## Table of formation energy and volume per atom for crystals that contain zinc

This table holds calculated formation energy and volume per atom for 7 crystals that contain zinc. The method was PBEsol, run in VASP. The mean atomic mass is not a calculated result. It follows from the formula.

| crystal | formation energy (eV/atom) | mean atomic mass (u) | volume per atom (Å³) |
|---|---|---|---|
| ZnIn2O4 (I4/mmm) | −1.11 | 51.29 | 11.877 |
| ZnCd3P8 (C222) | −0.12 | 54.20 | 20.754 |
| LaZn2InAs (P4/nmm) | −0.46 | 91.88 | 21.228 |
| Zn2SnS3 (P3m1) | −0.56 | 57.61 | 22.732 |
| Zn3Hg3TeSe2S3 (P31m) | −0.40 | 98.30 | 24.752 |
| ZnPb5SeS5 (P2) | −0.48 | 111.72 | 25.617 |
| Zn2Cd2TeSe2S (P2) | −0.55 | 84.15 | 25.686 |

Where the mean atomic mass is higher, the volume per atom is mostly larger too. Check Zn3Hg3TeSe2S3 and Zn2Cd2TeSe2S for yourself. Zn3Hg3TeSe2S3 has the higher mean atomic mass (98.30 u, against 84.15 u for Zn2Cd2TeSe2S), yet its volume per atom (24.752 Å³) is smaller than that of Zn2Cd2TeSe2S (25.686 Å³).

Zn2Cd2TeSe2S has the largest volume per atom in the table, at 25.686 Å³. ZnIn2O4 has the smallest, at 11.877 Å³. Averaged over the 4 crystals that contain sulfur, the volume per atom is 24.697 Å³. Averaged over the others, it is 17.953 Å³.